## Calculated defect formation energy and outward shift of the neighbours: point defects in crystals that contain titanium

The table below collects the defect formation energy and outward shift of the neighbours for 8 point defects in crystals that contain titanium, computed with SevenNet-l3i5 in SevenNet 0.13.0.

```
crystal    crystal structure                                                      defect  defect formation energy (eV)  mean outward shift of neighbours (Å)
ZrTiN2                  Pmmn                                Ti vacancy, cell of 31 atoms                         3.278                                 0.099
K2TiF6                 P-3m1                                 K vacancy, cell of 26 atoms                         5.445                                 0.059
HfTi2N3                 P2/m                   N vacancy (site 3 of 4), cell of 23 atoms                         3.095                                 0.052
TiRu               CsCl type                                Ru vacancy, cell of 31 atoms                         2.631                                 0.020
Mg4HfTiO8               C2/m         O vacancy (next to 1 Hf and 3 Mg), cell of 27 atoms                         7.082                                −0.005
TiAlGa                I4_1md  Ti vacancy (next to 6 Al, 4 Ga and 2 Ti), cell of 23 atoms                         1.790                                −0.032
ZrHf2TiO8                 Cm           Ti-on-Hf antisite (site 2 of 2), cell of 36 atoms                         1.754                                −0.049
Zr2HfTiO8                I-4                   O vacancy (4-fold site), cell of 23 atoms                         5.588                                −0.084
```

Of all the crystals here, the O vacancy in Mg4HfTiO8 gives the highest defect formation energy, 7.082 eV, and the Ti-on-Hf antisite in ZrHf2TiO8 the lowest defect formation energy, 1.754 eV. As for defect formation energy and outward shift of the neighbours, I can't see a clear link between them in these numbers.